Crystals of two elements, with minimum direct gaps

Given below are minimum direct gaps of 9 crystals of two elements, as calculated with WC using ABINIT. The geometries used here come from an earlier relaxation with LDA. No calculation was needed for the mean atomic mass, which follows directly from the formula.

\begin{tabular}{lrr}
\hline
crystal & minimum direct gap (eV) & mean atomic mass (u) \\
\hline
AlN (zinc blende) & 4.24 & 20.5 \\
AlN (NiAs type) & 5.40 & 20.5 \\
AlN (wurtzite) & 4.27 & 20.5 \\
GaP (wurtzite) & 1.36 & 50.3 \\
AlN (Pa-3) & 2.31 & 20.5 \\
SnO2 (rutile) & 1.12 & 50.2 \\
HfO2 (rutile) & 3.97 & 70.2 \\
ZrO2 (fluorite) & 3.83 & 41.1 \\
SiO2 (rutile) & 5.59 & 20.0 \\
\hline
\end{tabular}

At 5.59 eV, the minimum direct gap of SiO2 is the largest in the table. The smallest is that of SnO2, at 1.12 eV. A tendency is seen: as the mean atomic mass rises, the minimum direct gap mostly falls. Compare HfO2 (mean atomic mass 70.2 u, minimum direct gap 3.97 eV) with AlN (Pa-3) (mean atomic mass 20.5 u, minimum direct gap 2.31 eV). HfO2 has the higher mean atomic mass, yet the larger minimum direct gap.